# Elemental crystals with their calculated volume per atom and density

This table gives calculated volume per atom and density for 6 elemental crystals. The method is PBEsol+D3(BJ)+ATM, and the calculations were done in GPAW.

| crystal | volume per atom (Å³) | density (g/cm³) |
|---|---|---|
| Hf (fcc) | 21.0 | 14.13 |
| Cu (P6_3/mmc) | 11.1 | 9.48 |
| Cu (fcc) | 11.1 | 9.52 |
| Ga (P2_1/m) | 17.5 | 6.62 |
| Al (fcc) | 15.7 | 2.86 |
| Sb (I4/mmm) | 25.1 | 8.07 |

No clear trend links the volumes per atom to the densities in these data. Density equals mean atomic mass over volume per atom. In u and Å³, the conversion to g/cm³ is a factor of 1.6605.